This table brings together the change in volume per atom, distance to the site's neighbours and density of states near the Fermi level of 11 point defects in crystals that contain germanium. The numbers come from calculations with PBEsol in the unnamed code.

```
crystal,crystal structure,defect,change in volume (%),mean distance to neighbours (Å),DOS within 0.4 eV of the Fermi level (states/eV per atom)
Si6GeC5,Cm,"Sb-doped, cell of 48 atoms",0.93,2.417,0.10
Ge,diamond,"Pd-doped, cell of 54 atoms",-0.17,2.400,0.12
SiGe3Sn2,P3m1,12.5% In,-0.30,2.595,0.13
Si2Ge2SnC,Cm,"Bi-doped, cell of 36 atoms",0.67,2.695,0.16
Pd4SiGe3,P2_1/m,12.5% Au,1.98,2.777,0.30
NiPd2IrGe2,P4/nmm,25% In,4.13,2.660,0.35
ThRu2Ge2,I4/mmm,"As-doped, cell of 25 atoms",-0.05,2.451,0.48
Ni2Ge,P6_3/mmc,"Ga-doped, cell of 36 atoms",-0.03,2.518,0.57
MnAlGe,P4/nmm,"Sb-doped, cell of 24 atoms",2.05,2.720,0.58
Ti8Si7Ge,C2/m,"Sn-doped, cell of 32 atoms",2.97,2.845,0.60
Hf3Ge2,P4/mbm,"Sc-doped, cell of 30 atoms",0.24,2.781,0.64
```

Crystals with a higher density of states near the Fermi level mostly have a larger distance to the site's neighbours as well, though the trend is not strict. Compare As-doped ThRu2Ge2 with Bi-doped Si2Ge2SnC: the density of states near the Fermi level is higher for As-doped ThRu2Ge2 (0.48 states/eV per atom against 0.16 states/eV per atom), while the distance to the site's neighbours is smaller (2.451 Å against 2.695 Å). We also see an exception in Ga-doped Ni2Ge compared with Pd4SiGe3 with 12.5% Au. At 0.57 states/eV per atom, Ga-doped Ni2Ge has a higher density of states near the Fermi level than Pd4SiGe3 with 12.5% Au (0.30 states/eV per atom), but a smaller distance to the site's neighbours (2.518 Å against 2.777 Å). At the top of the range, the distance to the site's neighbours of Sn-doped Ti8Si7Ge is largest, at 2.845 Å. At the bottom sits Pd-doped Ge, with 2.400 Å.